Collected here are the band gaps of 8 crystals of space group R-3m, as obtained from SCAN calculations in VASP. Relaxed structures were taken from a prior step with PBE. Unlike the other columns, the mean atomic mass is not calculated but follows directly from the formula.

| crystal | band gap (eV) | mean atomic mass (u) |
|---|---|---|
| Ge2TeSe | 0.326 | 87.96 |
| CaGa2Sb2 | 0.000 | 84.61 |
| NbWC2 | 0.000 | 75.19 |
| AlInFe2Co4 | 0.000 | 61.15 |
| ScInN2 | 2.288 | 46.95 |
| SrCaCl4 | 5.648 | 44.92 |
| NiO | 2.566 | 37.35 |
| TiSiO4 | 3.635 | 23.32 |

In most cases, a crystal with a larger band gap has a lower mean atomic mass. For Ge2TeSe and NbWC2 the tendency does not hold. With 0.326 eV, the band gap of Ge2TeSe is larger than the 0.000 eV of NbWC2, yet its mean atomic mass, 87.96 u, is higher than 75.19 u.